For this exercise we take 15 crystals that contain carbon and tabulate their estimated Vickers hardness and bulk modulus, values that were calculated with GFN1-xTB using tblite 0.8.0.

| crystal | structure | estimated Vickers hardness (GPa) | bulk modulus (GPa) |
|---|---|---|---|
| Si2Ge3C | P3m1 | 3.90 | 90.59 |
| Si3Ge3SnC | R3m | 4.04 | 90.77 |
| Ge3C | P3m1 | 4.76 | 94.79 |
| Si5Ge2Sn2C | Cm | 5.43 | 88.31 |
| Ge7C | P-43m | 5.51 | 83.90 |
| Si6SnC | Pm | 6.43 | 97.29 |
| Ge4C | I-4m2 | 6.62 | 91.28 |
| Ge3C | P-4m2 | 7.04 | 95.62 |
| Si7GeSnC7 | P3m1 | 14.11 | 172.54 |
| Si2CN4 | P2_1/m | 16.56 | 249.28 |
| Si4SnC5 | I-4 | 18.16 | 193.37 |
| Si4SnC5 | R3m | 18.44 | 199.72 |
| Si7SnC8 | P3m1 | 19.01 | 201.39 |
| Si3C5 | P-43m | 25.97 | 252.16 |
| SiC7 | P3m1 | 47.97 | 397.88 |

The estimated Vickers hardness is highest for SiC7, at 47.97 GPa, and lowest for Si2Ge3C, at 3.90 GPa. There is a general tendency for the bulk modulus to be higher in crystals whose estimated Vickers hardness is higher, even if not every pair follows it. Ge7C and Si3Ge3SnC go against this tendency. Ge7C has the higher estimated Vickers hardness (5.51 GPa against 4.04 GPa), yet its bulk modulus is lower: 83.90 GPa against 90.77 GPa. Among the crystals, 8 contain germanium. Their mean estimated Vickers hardness is 6.43 GPa, against 21.79 GPa for the others.